The table lists the mean nearest-neighbour distance and surface energy of 9 films with (100) faces. All values were calculated with PET-MAD-S 1.6 in UPET.

```
crystal	crystal structure	film	mean nearest-neighbour distance (Å)	surface energy (J/m²)
ZrTi4N5(100)	C2/m	4.4 Å	1.95	2.97
CsLiBr2(100)	P4/nmm	13.1 Å	2.79	0.19
Nb2VN3(100)	Pmn2_1	8.7 Å	2.08	3.23
Sc3In2N5(100)	C2/m	9.3 Å	2.10	3.07
CuPt(100)	C2/m	10.6 Å	2.55	1.99
Nb8Au(100)	I4/mmm	19.3 Å	2.78	2.85
Cs2PdI6(100)	I4/mmm	13.8 Å	2.97	0.12
PdSe2(100)	Pbca	12.6 Å	2.45	0.26
CrP2(100)	C2/m	7.1 Å	2.30	1.56
```

The highest surface energy in the table is that of Nb2VN3(100). The lowest is that of Cs2PdI6(100). The surface energy and the mean nearest-neighbour distance tend to move in opposite directions. A higher surface energy mostly comes with a smaller mean nearest-neighbour distance. One exception is Nb8Au(100) against PdSe2(100). Nb8Au(100) has the higher surface energy (2.85 J/m² against 0.26 J/m²). Yet its mean nearest-neighbour distance is larger: 2.78 Å against 2.45 Å.